The table below lists the defect formation energy, outward shift of the neighbours, maximum atomic spin moment and gap between filled and empty levels of 8 sodium vacancies, all calculated with PBEsol in VASP.

<table>
<tr><th>crystal</th><th>crystal structure</th><th>defect</th><th>defect formation energy (eV)</th><th>mean outward shift of neighbours (Å)</th><th>max. spin moment of an atom (μB)</th><th>gap between filled and empty levels (eV)</th></tr>
<tr><td>NaInO2</td><td>R-3m</td><td>Na vacancy, cell of 27 atoms</td><td>4.17</td><td>0.079</td><td>0.1</td><td>0.00</td></tr>
<tr><td>NaRhO2</td><td>R-3m</td><td>Na vacancy, −3% biaxial strain in the (0001) plane, cell of 27 atoms</td><td>1.77</td><td>0.044</td><td>0.1</td><td>0.00</td></tr>
<tr><td>NaSbO3</td><td>R-3</td><td>Na vacancy, cell of 39 atoms</td><td>5.32</td><td>0.037</td><td>0.1</td><td>0.00</td></tr>
<tr><td>NaNO3</td><td>R-3c</td><td>Na vacancy, cell of 39 atoms</td><td>4.81</td><td>0.095</td><td>0.1</td><td>0.00</td></tr>
<tr><td>KNaTiO3</td><td>C2/c</td><td>Na vacancy, cell of 35 atoms</td><td>4.11</td><td>0.064</td><td>0.1</td><td>0.04</td></tr>
<tr><td>Na3CuO2</td><td>Ibam</td><td>Na vacancy (4-fold site), cell of 23 atoms</td><td>1.43</td><td>0.009</td><td>0.3</td><td>0.05</td></tr>
<tr><td>NaTi2BiO6</td><td>R3</td><td>Na vacancy, cell of 39 atoms</td><td>4.41</td><td>0.063</td><td>0.1</td><td>0.11</td></tr>
<tr><td>NaMnO2</td><td>P-1</td><td>Na vacancy, cell of 23 atoms</td><td>1.64</td><td>0.165</td><td>3.5</td><td>0.57</td></tr>
</table>

On the whole, the maximum atomic spin moment and the gap between filled and empty levels go up together: a larger maximum atomic spin moment tends to come with a larger gap between filled and empty levels. The trend breaks for the Na vacancy in Na3CuO2 and the Na vacancy in NaTi2BiO6. The Na vacancy in Na3CuO2 has a maximum atomic spin moment of 0.3 μB and the Na vacancy in NaTi2BiO6 one of 0.1 μB, yet the gap between filled and empty levels is 0.05 eV for the Na vacancy in Na3CuO2 and 0.11 eV for the Na vacancy in NaTi2BiO6, so smaller for the Na vacancy in Na3CuO2.

For the defect energies, atoms are exchanged with the pure elements, and the defects carry no charge.